Below you'll find mean nearest-neighbour distance and maximum atomic spin moment for 10 films that contain iron. These are calculated values (PBEsol, run in VASP).

| crystal | crystal structure | film | mean nearest-neighbour distance (Å) | max. spin moment of an atom (μB) |
|---|---|---|---|---|
| FeNiB2(010) | Amm2 | 7.1 Å | 1.9248 | 1.94 |
| NbFeO4(010) | Cmmm | 6.7 Å | 1.9293 | 3.92 |
| GaFe2N(100) | P2_1 | 12.2 Å | 1.9356 | 2.15 |
| LaFe2PN(101) | – | 7 Å, N at the surface | 2.0699 | 0.66 |
| FeCo2Ni(100) | I-4m2 | 3.5 Å | 2.3527 | 2.92 |
| FeCo(100) | Cmmm | 4.2 Å | 2.3713 | 2.93 |
| FeCoNi3(100) | – | 7 Å, Co at the surface | 2.3875 | 2.68 |
| Fe2Ni(110) | I4/mmm | 8.6 Å | 2.4249 | 2.83 |
| Al2FeIr(110) | Heusler | 8.3 Å | 2.5110 | 2.15 |
| FeSb2(010) | Pnnm | 9.6 Å | 2.5251 | 1.84 |

As far as this table goes, the maximum atomic spin moment doesn't follow the mean nearest-neighbour distance in any consistent way. With 1.9293 Å and 1.9356 Å, NbFeO4(010) and GaFe2N(100) are almost level in mean nearest-neighbour distance. Their maximum atomic spin moment is another matter: 3.92 μB against 2.15 μB.